## Films with (311) faces and their surface energy and density of states near the Fermi level

Calculations with PBEsol in the unnamed code provide the surface energy and density of states near the Fermi level of 15 films with (311) faces, which are given in the table below.

```
crystal,crystal structure,film,surface energy (J/m²),DOS within 0.2 eV of the Fermi level (states/eV per atom)
Rh(311),fcc,9.1 Å,2.876,1.487
Co3Rh(311),Cu3Au type,5.4 Å,2.804,1.364
MnNi3(311),Cu3Au type,5.3 Å,2.835,1.354
VIr3(311),Cu3Au type,5.7 Å,3.630,1.191
AlNi3(311),Cu3Au type,5.3 Å,2.667,1.155
FeNi3(311),Cu3Au type,5.3 Å,2.866,1.118
Ni3Ge(311),Cu3Au type,4.3 Å,2.190,1.104
Ni3Si(311),Cu3Au type,4.2 Å,2.520,1.019
GaFe3(311),Cu3Au type,6.5 Å,2.546,0.887
InPt3(311),Cu3Au type,7.2 Å,1.890,0.837
Al2Pt(311),antifluorite,14.2 Å,1.869,0.434
LaH2(311),fluorite,10.1 Å,1.347,0.381
Cu(311),fcc,7.5 Å,1.953,0.339
ThB6(311),Pm-3m,4.9 Å,2.464,0.329
CuAu3(311),Cu3Au type,7.2 Å,1.309,0.278
```

- VIr3(311) shows the highest surface energy in the table (3.630 J/m²), while the lowest belongs to CuAu3(311) (1.309 J/m²).
- A tendency can be seen in the table: a higher density of states near the Fermi level mostly comes with a higher surface energy.
- An exception is InPt3(311). Its density of states near the Fermi level of 0.837 states/eV per atom exceeds the 0.329 states/eV per atom of ThB6(311), but its surface energy, 1.890 J/m², is lower than that of ThB6(311), 2.464 J/m².